# Calculated minimum direct gap and mean nearest-neighbour distance for films that contain iodine

Below are 10 films that contain iodine with their minimum direct gap and mean nearest-neighbour distance, each calculated with PBE using GPAW.

```json
[
  {"crystal": "LiI(10-10)", "crystal structure": "wurtzite", "film": "11.9 Å", "minimum direct gap (eV)": 4.40, "mean nearest-neighbour distance (Å)": 2.72},
  {"crystal": "RbKIBr(110)", "crystal structure": "P4/mmm", "film": "14.1 Å", "minimum direct gap (eV)": 4.00, "mean nearest-neighbour distance (Å)": 3.50},
  {"crystal": "NaInI2(010)", "crystal structure": "–", "film": "12 Å, Na at the surface", "minimum direct gap (eV)": 1.54, "mean nearest-neighbour distance (Å)": 3.20},
  {"crystal": "Ba6SiGeI4(010)", "crystal structure": "Fdd2", "film": "7.1 Å", "minimum direct gap (eV)": 0.51, "mean nearest-neighbour distance (Å)": 3.29},
  {"crystal": "Na3ICl2(11-20)", "crystal structure": "P-3m1", "film": "8.5 Å", "minimum direct gap (eV)": 3.37, "mean nearest-neighbour distance (Å)": 2.79},
  {"crystal": "Li2ICl(11-20)", "crystal structure": "R-3m", "film": "4.0 Å", "minimum direct gap (eV)": 4.38, "mean nearest-neighbour distance (Å)": 2.41},
  {"crystal": "Cu2HgI4(101)", "crystal structure": "I-42m", "film": "11.1 Å", "minimum direct gap (eV)": 0.99, "mean nearest-neighbour distance (Å)": 2.61},
  {"crystal": "CuI(10-10)", "crystal structure": "wurtzite", "film": "3.7 Å", "minimum direct gap (eV)": 1.72, "mean nearest-neighbour distance (Å)": 2.55},
  {"crystal": "CsI3(001)", "crystal structure": "Pnma", "film": "5.2 Å", "minimum direct gap (eV)": 2.10, "mean nearest-neighbour distance (Å)": 3.19},
  {"crystal": "Cs2RbNaI4(11-20)", "crystal structure": "–", "film": "11 Å, Na at the surface", "minimum direct gap (eV)": 3.36, "mean nearest-neighbour distance (Å)": 3.40}
]
```

The largest mean nearest-neighbour distance belongs to RbKIBr(110), the smallest to Li2ICl(11-20). Across these entries, mean nearest-neighbour distance and minimum direct gap vary without a clear connection.